Calculated minimum direct gaps for 7 crystals of space group P3_121 (mBJ, VASP). The crystal structures used here come from relaxations done with PBEsol. Mean atomic masses were taken from the formulae and are not outputs of the runs.

```
crystal    mean atomic mass (u)  minimum direct gap (eV)
Te                       127.60                     0.20
Se                        78.97                     0.86
S                         32.06                     2.95
InAsO4                    42.29                     4.94
GaAsO4                    34.77                     5.79
SrLi2SiO4                 24.20                     7.38
SiO2                      20.03                     8.60
```

Most crystals with a higher mean atomic mass have a smaller minimum direct gap, but the trend is not strict. The trend fails for InAsO4 and S. Although the mean atomic mass of InAsO4 is higher (42.29 u, against 32.06 u), its minimum direct gap is larger, at 4.94 eV against 2.95 eV.